## Band gaps for crystals that contain bromine

The band gaps below were calculated for 9 crystals that contain bromine with PBE0@PBE, using GPAW. The structures used here were relaxed with PBEsol in advance. Unlike the other columns, mean atomic mass is taken from the formula rather than calculated.

\begin{tabular}{lrrr}
\hline
crystal & structure & mean atomic mass (u) & band gap (eV) \\
\hline
Ca4BrClF6 & Pm & 32 & 7.230 \\
Cs3LuBr3Cl3 & R3m & 92 & 6.343 \\
KLi3Br4 & Pm-3m & 47 & 6.129 \\
K2BrClO6 & Cm & 29 & 6.116 \\
Cs2IBrO6 & Cm & 57 & 5.184 \\
CsPbBr3 & Pnma & 116 & 4.376 \\
PbBr2 & rutile & 122 & 3.900 \\
Cs2Pb2Br5Cl & Fmm2 & 112 & 3.029 \\
TlPbI2Br & P4/mmm & 149 & 2.370 \\
\hline
\end{tabular}

- By and large, the crystals with the higher mean atomic mass are those with the smaller band gap.
- Against this tendency, the mean atomic mass of Cs3LuBr3Cl3 exceeds that of K2BrClO6 (92 u against 29 u), while its band gap is larger: 6.343 eV against 6.116 eV.
- Averaged over the 4 crystals that contain lead, the band gap is 3.419 eV. Over the remaining crystals it is 6.200 eV.

Some of these crystals exist only on paper, and calculations like these do not show which can be made.